Calculations with PBE, carried out in Quantum ESPRESSO, yielded the band gaps of the 19 crystals of space group P1 shown in the table. Before the present calculations, all structures had been relaxed using PBEsol. The column of mean atomic mass is taken from the formulae and does not depend on the calculations.

| crystal | mean atomic mass (u) | band gap (eV) |
|---|---|---|
| ZrCdAu6Se4S2 | 126.1 | 0.419 |
| Ge2Sb2Te5 | 114.1 | 0.000 |
| AlGaIn2Te6 | 109.2 | 0.641 |
| ReWMo2As4P4 | 82.1 | 0.000 |
| Ga2CdSe4 | 81.1 | 0.689 |
| Hf2Sn2SeS7 | 74.8 | 0.262 |
| Na4ZrSnSe6 | 64.6 | 0.680 |
| ZrW3O8 | 64.2 | 0.000 |
| ZrHf3O8 | 62.9 | 3.971 |
| ZrHf2TiO8 | 52.0 | 2.964 |
| AlGaIn2S6 | 51.9 | 1.522 |
| ZrHf2Si3N8 | 46.0 | 2.732 |
| MgHgSi2S5O | 45.7 | 0.788 |
| ZrHfSiO6 | 43.8 | 4.788 |
| Ba3GeSnB6O16 | 34.2 | 3.518 |
| YScAl2N4 | 30.5 | 1.048 |
| ScAl4Ga2InO12 | 30.0 | 3.389 |
| ZrTiSi2O8 | 26.9 | 4.235 |
| Mg4Si2GeSnO12 | 26.8 | 2.959 |

ZrHf2Si3N8 and MgHgSi2S5O are nearly alike in mean atomic mass (46.0 u and 45.7 u) yet differ clearly in band gap (2.732 eV and 0.788 eV). Crystals with a higher mean atomic mass tend to have a smaller band gap. An exception is formed by ZrHf3O8 and YScAl2N4: ZrHf3O8 has the higher mean atomic mass (62.9 u against 30.5 u), yet its band gap is larger (3.971 eV against 1.048 eV). Crystals that contain oxygen, 9 in number, average 2.957 eV in band gap, while the remaining crystals average 0.799 eV.